The table below lists the lattice parameter c, band gap, volume per atom and transverse speed of sound of 9 crystals of space group I-42d, all calculated with LDA in CP2K.

<table>
<tr><th>crystal</th><th>c (Å)</th><th>band gap (eV)</th><th>volume per atom (Å³)</th><th>transverse speed of sound (km/s)</th></tr>
<tr><td>MgSiP2</td><td>10.109</td><td>1.29</td><td>20.396</td><td>3.91</td></tr>
<tr><td>AgGaS2</td><td>10.452</td><td>0.81</td><td>20.474</td><td>2.17</td></tr>
<tr><td>CdSiAs2</td><td>10.935</td><td>0.65</td><td>23.221</td><td>2.60</td></tr>
<tr><td>CdGeAs2</td><td>11.224</td><td>0.00</td><td>24.329</td><td>2.35</td></tr>
<tr><td>CdSnP2</td><td>11.444</td><td>0.48</td><td>24.386</td><td>2.59</td></tr>
<tr><td>CdSnAs2</td><td>11.875</td><td>0.00</td><td>27.150</td><td>2.16</td></tr>
<tr><td>ZnGeSb2</td><td>11.996</td><td>0.00</td><td>27.323</td><td>2.31</td></tr>
<tr><td>TlAgSe2</td><td>12.143</td><td>0.00</td><td>27.778</td><td>1.40</td></tr>
<tr><td>In2BiAs</td><td>12.601</td><td>0.00</td><td>31.769</td><td>1.80</td></tr>
</table>

The transverse speed of sound is highest for MgSiP2 (3.91 km/s) and lowest for TlAgSe2 (1.40 km/s). As a rough guide, the crystals whose volume per atom is larger are mostly the ones whose transverse speed of sound is lower.

An example that does not fit is CdSnP2, whose volume per atom of 24.386 Å³ is larger than the 20.474 Å³ of AgGaS2, while its transverse speed of sound, at 2.59 km/s, is higher than the 2.17 km/s of AgGaS2. Take CdSiAs2 2.60 km/s, CdGeAs2 2.35 km/s, CdSnAs2 2.16 km/s. Only one element is replaced each time, by the next one down the same group, and the transverse speed of sound goes down at each step. Keep in mind that LDA tends to underestimate volumes a little, which makes the densities slightly too high.